## Silicon vacancies and their computed maximum shift of a host atom, defect formation energy and outward shift of the neighbours

This table covers 14 silicon vacancies. The columns give maximum shift of a host atom, defect formation energy and outward shift of the neighbours, calculated with PBEsol using VASP.

| crystal | crystal structure | defect | max. shift of a host atom (Å) | defect formation energy (eV) | mean outward shift of neighbours (Å) |
|---|---|---|---|---|---|
| Si4GeC3 | P6_3mc | Si vacancy (site 1 of 2), cell of 31 atoms | 0.560 | 4.03 | 0.2 |
| Si3GeSnC3 | P3m1 | Si vacancy (next to 4 C), cell of 31 atoms | 0.265 | 4.20 | 0.2 |
| TaSi4C5 | P3m1 | Si vacancy (site 2 of 4), cell of 39 atoms | 0.178 | 5.45 | 0.2 |
| Si3SnO8 | Cmmm | Si vacancy (site 1 of 2), cell of 23 atoms | 0.256 | 13.38 | 0.1 |
| Si3GeO8 | P2/m | Si vacancy (site 1 of 2), cell of 47 atoms | 0.168 | 14.34 | 0.1 |
| SiPb3C2 | – | Si vacancy, sheet, cell of 23 atoms | 2.053 | 2.21 | 0.1 |
| ZrCuSiP | P4/nmm | Si vacancy, cell of 31 atoms | 0.047 | 2.12 | 0.0 |
| CoNiSi4 | R-3m | Si vacancy (10-fold site), cell of 23 atoms | 0.022 | 2.48 | 0.0 |
| La2Al3Si | P-6m2 | Si vacancy, cell of 23 atoms | 0.087 | 2.38 | −0.1 |
| Mn2FeSi | Heusler | Si vacancy, cell of 31 atoms | 0.090 | 4.17 | −0.1 |
| LaMg4Si3 | P4/mmm | Si vacancy (8-fold site), cell of 31 atoms | 0.094 | 1.15 | −0.1 |
| PtRuRe2Si2 | Pmn2_1 | Si vacancy (next to 3 Pt, 5 Re and 1 Ru), cell of 23 atoms | 0.517 | 2.74 | −0.1 |
| Si11C | Cm | Si vacancy (site 2 of 11), cell of 35 atoms | 0.708 | 2.46 | −0.4 |
| Si5Sn3 | P3m1 | Si vacancy (site 4 of 5), cell of 31 atoms | 1.911 | −0.39 | −0.5 |

In these data, the maximum shift of a host atom does not follow the defect formation energy in any clear way. The maximum shift of a host atom ranges from 0.022 Å for the Si vacancy in CoNiSi4 to 2.053 Å for the Si vacancy in SiPb3C2. The defect energies refer to the pure elements as the source and sink of atoms. The defects carry no charge.